Table of distance to the site's neighbours, change in volume per atom and maximum gap near the Fermi level for point defects in crystals that contain phosphorus

This table contains 12 point defects in crystals that contain phosphorus with their distance to the site's neighbours, change in volume per atom and maximum gap near the Fermi level, calculated with PBE in the unnamed plane-wave code.

```
crystal     crystal structure                                             defect  mean distance to neighbours (Å)  change in volume (%)  max. gap near the Fermi level (eV)
Ga2In2AsP3               Cmm2                         Te-doped, cell of 32 atoms                            2.799                 2.494                               0.334
Ti2AlPt2P                 R3m                         Au-doped, cell of 24 atoms                            2.648                 1.243                               0.690
Al4SbAs2P               P-42m                         Se-doped, cell of 64 atoms                            2.606                 0.424                               0.644
AlGa2In2P5              I-4m2                         Ge-doped, cell of 50 atoms                            2.585                 0.512                               0.853
Al4GaAs4P                 R3m                         Se-doped, cell of 40 atoms                            2.580                 0.246                               1.025
AlGa3P4                  Amm2                         Sn-doped, cell of 32 atoms                            2.570                 1.961                               1.263
Ca2Be4As3P                 Cm                         Te-doped, cell of 50 atoms                            2.554                 1.130                               0.643
Ga3AsP2                    Cm                                           5.56% Hg                            2.530                 1.090                               0.834
Ga2InP3                    Cm  25% Mg, −3.6% biaxial strain in the (11-20) plane                            2.440                -0.431                               0.855
Al4GaP5                  Imm2                         Si-doped, cell of 30 atoms                            2.297                -1.214                               1.528
ScPO4                     I-4                         Pb-doped, cell of 24 atoms                            2.266                -6.276                               4.071
AlGa4P5                  Imm2                                              20% C                            2.057                -9.250                               1.181
```

The data show a general tendency for change in volume per atom to increase as distance to the site's neighbours increases. One exception: distance to the site's neighbours is 2.606 Å for Se-doped Al4SbAs2P and 2.570 Å for Sn-doped AlGa3P4, while change in volume per atom is 0.424 % for Se-doped Al4SbAs2P and 1.961 % for Sn-doped AlGa3P4, so the change in volume per atom of Se-doped Al4SbAs2P is smaller despite its larger distance to the site's neighbours. Another case: Se-doped Al4GaAs4P has a larger distance to the site's neighbours than Ga3AsP2 with 5.56% Hg (2.580 Å vs. 2.530 Å), while the change in volume per atom of Se-doped Al4GaAs4P (0.246 %) is smaller than that of Ga3AsP2 with 5.56% Hg (1.090 %).